Volume per atom, maximum atomic spin moment and band gap on the k-point mesh of crystals that contain oxygen

For 10 crystals that contain oxygen, the volume per atom, maximum atomic spin moment and band gap on the k-point mesh were calculated with PBE+U. The calculations were run in VASP, and the results are collected in the table. Zero stands for any gap under 0.1 eV. Unlike the other columns, the mean atomic mass follows directly from the formula.

```json
[
  {"crystal": "LaCo4Ni3O12 (Im-3)", "volume per atom (Å³)": 9.8, "mean atomic mass (u)": 37, "max. spin moment of an atom (μB)": 1.8, "gap on the k-point mesh (eV)": 0.00},
  {"crystal": "BaCa2V6O12 (P-6)", "volume per atom (Å³)": 11.6, "mean atomic mass (u)": 34, "max. spin moment of an atom (μB)": 1.9, "gap on the k-point mesh (eV)": 1.66},
  {"crystal": "Y2TiCrO7 (Cmc2_1)", "volume per atom (Å³)": 11.9, "mean atomic mass (u)": 35, "max. spin moment of an atom (μB)": 2.1, "gap on the k-point mesh (eV)": 1.07},
  {"crystal": "VFeO4 (Cmcm)", "volume per atom (Å³)": 12.5, "mean atomic mass (u)": 28, "max. spin moment of an atom (μB)": 4.3, "gap on the k-point mesh (eV)": 2.31},
  {"crystal": "Mn3P2O8 (P2_1/c)", "volume per atom (Å³)": 12.6, "mean atomic mass (u)": 27, "max. spin moment of an atom (μB)": 4.7, "gap on the k-point mesh (eV)": 3.29},
  {"crystal": "Nb4Fe3O12F2 (R-3m)", "volume per atom (Å³)": 13.4, "mean atomic mass (u)": 37, "max. spin moment of an atom (μB)": 3.8, "gap on the k-point mesh (eV)": 1.95},
  {"crystal": "Sr2LiMn3O6 (Fmmm)", "volume per atom (Å³)": 13.4, "mean atomic mass (u)": 37, "max. spin moment of an atom (μB)": 3.4, "gap on the k-point mesh (eV)": 0.24},
  {"crystal": "TiCrBiO5 (C2/m)", "volume per atom (Å³)": 15.2, "mean atomic mass (u)": 49, "max. spin moment of an atom (μB)": 2.9, "gap on the k-point mesh (eV)": 2.04},
  {"crystal": "VAs3O9 (Cc)", "volume per atom (Å³)": 16.6, "mean atomic mass (u)": 32, "max. spin moment of an atom (μB)": 1.9, "gap on the k-point mesh (eV)": 1.87},
  {"crystal": "K4Na2Mn2O7 (P2_1/c)", "volume per atom (Å³)": 17.7, "mean atomic mass (u)": 28, "max. spin moment of an atom (μB)": 2.9, "gap on the k-point mesh (eV)": 1.39}
]
```

When the crystals are compared by maximum atomic spin moment, those with the larger values are mostly found to have a larger band gap on the k-point mesh too. This does not hold for every pair. Sr2LiMn3O6 has a larger maximum atomic spin moment than VAs3O9 (3.4 μB against 1.9 μB), but a smaller band gap on the k-point mesh (0.24 eV against 1.87 eV). The largest band gap on the k-point mesh in the table is found for Mn3P2O8 (3.29 eV), the smallest for LaCo4Ni3O12 (0.00 eV).